# Crystals that contain sulfur: Young's modulus and mean nearest-neighbour distance

All values in the table are calculated. They cover the Young's modulus and mean nearest-neighbour distance of 10 crystals that contain sulfur and come from HSE06+D3(BJ) runs in the unnamed code.

| crystal | structure | Young's modulus (GPa) | mean nearest-neighbour distance (Å) |
|---|---|---|---|
| CSO | R3m | 8 | 1.287 |
| Ga4SeS3 | Cm | 63 | 2.333 |
| SiGe3S8 | I-42m | 55 | 2.185 |
| Ga2S5 | C2/m | 46 | 2.257 |
| C4S3Br4 | P-1 | 13 | 1.708 |
| GaS | R3m | 65 | 2.316 |
| NiS2 | P6_3mc | 91 | 2.225 |
| SiGeS4 | I4_1/a | 57 | 2.147 |
| Si3GeS8 | I-42m | 59 | 2.142 |
| Ga2SeS | Cm | 61 | 2.351 |

At the top end, Ga2SeS reaches a mean nearest-neighbour distance of 2.351 Å, and at the bottom end CSO has 1.287 Å. The mean nearest-neighbour distance generally follows the Young's modulus: where one is higher, the other is usually larger. The tendency does not hold for NiS2 against Ga2SeS: the Young's modulus is higher for NiS2 (91 GPa against 61 GPa), whereas its mean nearest-neighbour distance is smaller (2.225 Å against 2.351 Å).